### Effective electron mass and minimum direct gap of crystals of space group R-3c

The effective electron mass and minimum direct gap tabulated here were calculated for 7 crystals of space group R-3c. The calculations used PBE and were run in Quantum ESPRESSO 7.5. The geometries used here are not relaxed with the same method as the properties. They come from an earlier relaxation with PBEsol.

| crystal | electron mass (mₑ) | minimum direct gap (eV) |
|---|---|---|
| PtPb4O6 | 0.395 | 0.37 |
| AlInO3 | 0.284 | 2.18 |
| AlGaO3 | 0.321 | 3.10 |
| GaBO3 | 0.577 | 4.25 |
| Sc2O3 | 1.652 | 4.37 |
| YAlO3 | 1.077 | 5.18 |
| AlBO3 | 0.915 | 6.04 |

At 6.04 eV, the minimum direct gap of AlBO3 exceeds that of every other entry, and at 0.37 eV, the minimum direct gap of PtPb4O6 is below all the rest. Crystals with a larger effective electron mass tend, on the whole, to have a larger minimum direct gap as well. Sc2O3 and AlBO3 illustrate an exception: the effective electron mass of Sc2O3 (1.652 mₑ) is larger than that of AlBO3 (0.915 mₑ), but the minimum direct gap of Sc2O3 (4.37 eV) is smaller than that of AlBO3 (6.04 eV).